## Table of maximum gap near the Fermi level and distance to the site's neighbours for point defects in crystals that contain arsenic

Below are 15 point defects in crystals that contain arsenic, each with its maximum gap near the Fermi level and distance to the site's neighbours as calculated with PBE in VASP.

| crystal | crystal structure | defect | max. gap near the Fermi level (eV) | mean distance to neighbours (Å) |
|---|---|---|---|---|
| Sb2As2Te5Se | Cm | I-doped, cell of 30 atoms | 0.378 | 3.248 |
| LiGaAsI | R3m | 14.3% Cd | 0.575 | 2.834 |
| Al4As3P | P-43m | Pb-doped, cell of 32 atoms | 0.721 | 2.769 |
| Al5AsP4 | I-4 | Te-doped, cell of 40 atoms | 1.485 | 2.697 |
| Al5GaAs6 | Pmm2 | 20% Mg | 1.019 | 2.630 |
| Al4SbAs2P | P3m1 | Sn-doped, cell of 32 atoms | 0.462 | 2.607 |
| Al3InAs4 | P-43m | Mg-doped, cell of 32 atoms | 1.083 | 2.603 |
| AlGa3As3P | Amm2 | 16.7% Cd | 0.234 | 2.571 |
| Al4AsP3 | R3m | Se-doped, cell of 32 atoms | 1.369 | 2.546 |
| Sr3AlAs3 | Cmce | Ga-doped, cell of 28 atoms | 0.832 | 2.537 |
| Al4SbAsP2 | P-42m | Ge-doped, cell of 32 atoms | 0.350 | 2.494 |
| Al2AsP | Pm | 16.7% S | 1.148 | 2.471 |
| Ga4As3P | P3m1 | Al-doped, cell of 32 atoms | 0.470 | 2.445 |
| Ga8AsP7 | F-43m | 14.3% Si | 0.986 | 2.395 |
| B2SbAs | P-4m2 | 10% Ge | 0.825 | 2.138 |

Sorting by maximum gap near the Fermi level does not bring the distance to the site's neighbours into any clear order. The maximum gap near the Fermi level ranges from 0.234 eV for AlGa3As3P with 16.7% Cd up to 1.485 eV for Te-doped Al5AsP4.